**Maximum atomic spin moment and gap between filled and empty levels of point defects in crystals that contain sulfur**

For this table we took 13 point defects in crystals that contain sulfur and ran LAK calculations in VASP 6.6.1 to get their maximum atomic spin moment and gap between filled and empty levels. The structures we used had already been relaxed with PBEsol, a different method from the one used here.

| crystal | crystal structure | defect | max. spin moment of an atom (μB) | gap between filled and empty levels (eV) |
|---|---|---|---|---|
| ZnIn2S4 | spinel | Zn-on-In antisite, cell of 28 atoms | 0.090 | 0.00 |
| Bi2SO2 | I4/mmm | N-doped, cell of 25 atoms | 0.149 | 0.00 |
| MoS2 | – | 12.5% Sb, sheet | 0.151 | 0.00 |
| ZnS | P4_2/mnm | H interstitial, cell of 33 atoms | 0.262 | 1.13 |
| Zn5TeS4 | I-4m2 | 25% I | 0.264 | 0.00 |
| ZrSn3S8 | R-3m | P-doped, cell of 24 atoms | 0.296 | 0.19 |
| MgS | P6_3mc | Mg vacancy (site 2 of 4), cell of 47 atoms | 0.320 | 0.07 |
| Sr2SnS4 | Ama2 | 12.5% Cl | 0.354 | 0.66 |
| Au3PS3 | R3c | P vacancy, cell of 27 atoms | 0.379 | 0.23 |
| Mg3Zn3Se4S2 | P-4m2 | 16.7% Fe | 3.448 | 0.92 |
| Mn2SeS | R-3m | Se vacancy, cell of 27 atoms | 4.279 | 0.04 |
| MnS | R-3m | Se-doped, cell of 28 atoms | 4.313 | 1.72 |
| Cd2SeS | P-4m2 | 25% Mn | 4.356 | 1.40 |

Cd2SeS with 25% Mn stood out with the largest maximum atomic spin moment of the set, 4.356 μB, and the Zn-on-In antisite in ZnIn2S4 with the smallest maximum atomic spin moment, 0.090 μB. On the whole, maximum atomic spin moment and gap between filled and empty levels moved together here. Where the maximum atomic spin moment was larger, the gap between filled and empty levels was mostly larger. Take the Se vacancy in Mn2SeS and the H interstitial in ZnS. The Se vacancy in Mn2SeS had a larger maximum atomic spin moment (4.279 μB vs. 0.262 μB) but a smaller gap between filled and empty levels (0.04 eV vs. 1.13 eV), which went against the trend. We grouped together the 3 crystals that contain selenium. Their maximum atomic spin moment averaged 4.028 μB, while the other crystals averaged 0.658 μB.